**Calculated shear modulus, Poisson's ratio and formation energy for a set of crystals that contain antimony**

VASP calculations with PBEsol give the shear modulus, Poisson's ratio and formation energy of the 9 crystals that contain antimony listed here.

| crystal | shear modulus (GPa) | Poisson's ratio | formation energy (eV/atom) |
|---|---|---|---|
| CoSb (NiAs type) | 76.2 | 0.286 | -0.22 |
| Ga5SbAs2P2 (I-4m2) | 43.1 | 0.247 | -0.27 |
| Cu2Sb (P4/nmm) | 43.1 | 0.327 | 0.00 |
| AlGa3SbAs3 (Pmm2) | 38.8 | 0.252 | -0.27 |
| Al6Sb3As2P (P3m1) | 33.4 | 0.277 | -0.24 |
| Al2SbAs (P-6m2) | 28.0 | 0.336 | -0.10 |
| AlGaIn2Sb4 (P3m1) | 23.2 | 0.287 | -0.06 |
| Mg2AgSb (Heusler) | 21.6 | 0.333 | -0.15 |
| Na3SbTe4 (I-43m) | 5.6 | 0.366 | -0.48 |

- A higher shear modulus tends to go with a lower Poisson's ratio.
- One departure: Cu2Sb exceeds Al6Sb3As2P in shear modulus (43.1 GPa against 33.4 GPa), while its Poisson's ratio of 0.327 is higher than the 0.277 of Al6Sb3As2P.
- Among these crystals, CoSb shows the highest shear modulus and Na3SbTe4 the lowest, with 76.2 GPa and 5.6 GPa.